The following table gives calculated values for 18 elemental crystals: the volume per atom and density, obtained with r2SCAN in the unnamed code.

\begin{tabular}{lrr}
\hline
crystal & volume per atom (Å³) & density (g/cm³) \\
\hline
Cs (P-1) & 121.45 & 1.82 \\
Ca (Cmcm) & 43.57 & 1.53 \\
Mg (diamond) & 40.17 & 1.00 \\
Na (C2/m) & 37.81 & 1.01 \\
P (Cmme) & 27.69 & 1.86 \\
Sn (Cmme) & 26.66 & 7.39 \\
N (P2\_13) & 24.48 & 0.95 \\
N (R-3c) & 23.47 & 0.99 \\
Mg (Pm-3n) & 23.07 & 1.75 \\
Si (C2) & 20.16 & 2.31 \\
Ga (P6/mmm) & 18.23 & 6.35 \\
S (Pm-3n) & 16.26 & 3.27 \\
Ru (P3\_121) & 15.62 & 10.75 \\
Ru (Pm-3m) & 15.44 & 10.87 \\
Os (R-3m) & 14.05 & 22.49 \\
Ru (bcc) & 13.93 & 12.05 \\
Co (I4\_1/amd) & 10.90 & 8.97 \\
C (Cmm2) & 5.64 & 3.54 \\
\hline
\end{tabular}

Of the crystals in the table, Os has the highest density (22.49 g/cm³) and N (P2_13) has the lowest density (0.95 g/cm³). There is a general trend in the table. When the volume per atom is larger, the density is in most cases lower. An exception can be seen in Cs and N (P2_13). With a volume per atom of 121.45 Å³ against 24.48 Å³, Cs has the larger volume per atom, and still its density is higher: 1.82 g/cm³ against 0.95 g/cm³ for N (P2_13). Density is mean atomic mass over volume per atom. For Cs the volume per atom is larger than for N (P2_13), but its mean atomic mass of 132.9 u, against 14.0 u, is high enough to make Cs the denser crystal. Averaged over the 3 crystals that contain ruthenium, the density comes to 11.22 g/cm³, compared with 4.35 g/cm³ for the rest. Os and Ru (bcc) have nearly the same volume per atom (14.05 Å³ and 13.93 Å³), but clearly different values of density: 22.49 g/cm³ and 12.05 g/cm³.